Table of substitution energy, change in volume per atom, density of states near the Fermi level and distance to the site's neighbours for tellurium-doped crystals

The table below covers 9 tellurium-doped crystals. For each one it gives the substitution energy, change in volume per atom, density of states near the Fermi level and distance to the site's neighbours as I computed them with r2SCAN in the unnamed plane-wave code.

| crystal | crystal structure | defect | substitution energy (eV) | change in volume (%) | DOS within 0.4 eV of the Fermi level (states/eV per atom) | mean distance to neighbours (Å) |
|---|---|---|---|---|---|---|
| Cu3SbSe4 | Pmn2_1 | Te-doped, cell of 32 atoms | 0.41 | 1.39 | 0.4 | 2.6020 |
| La2SeS | P4/mmm | Te-doped, cell of 32 atoms | 1.33 | 1.98 | 0.6 | 3.1849 |
| Ti3Se4 | P6_3/m | Te-doped, cell of 28 atoms | 0.91 | 1.19 | 0.6 | 2.7533 |
| Ta2WMoP4 | Amm2 | Te-doped, cell of 24 atoms | 3.21 | 3.04 | 0.3 | 2.6548 |
| La6Bi3SbAs2 | C2/m | Te-doped, cell of 36 atoms | -1.67 | -0.39 | 0.2 | 3.3435 |
| Nb3S4 | P6_3/m | Te-doped, cell of 28 atoms | 2.57 | 3.75 | 0.4 | 2.7861 |
| Mg4P2Se | P4/mmm | Te-doped, cell of 28 atoms | 1.53 | 2.41 | 0.4 | 2.7821 |
| Cu3AsSe4 | I-42m | Te-doped, cell of 32 atoms | 0.38 | 1.47 | 0.4 | 2.5535 |
| Pd3P | Pnma | Te-doped, cell of 32 atoms | 1.68 | 2.93 | 0.4 | 2.6251 |

- The substitution energy and the change in volume per atom follow each other fairly well: a higher substitution energy mostly means a larger change in volume per atom, with some exceptions.
- It doesn't hold for every pair. For Te-doped Ti3Se4 I get a substitution energy of 0.91 eV and a change in volume per atom of 1.19 %, for Te-doped Cu3AsSe4 a substitution energy of 0.38 eV and a change in volume per atom of 1.47 %, so Te-doped Ti3Se4 has the higher substitution energy but its change in volume per atom is smaller.
- The substitution energy ranges from -1.67 eV for Te-doped La6Bi3SbAs2 up to 3.21 eV for Te-doped Ta2WMoP4.
- The 3 crystals that contain phosphorus have a mean substitution energy of 2.14 eV, the others one of 0.66 eV.

All defects here are neutral, with energies given for atoms exchanged with the pure elements.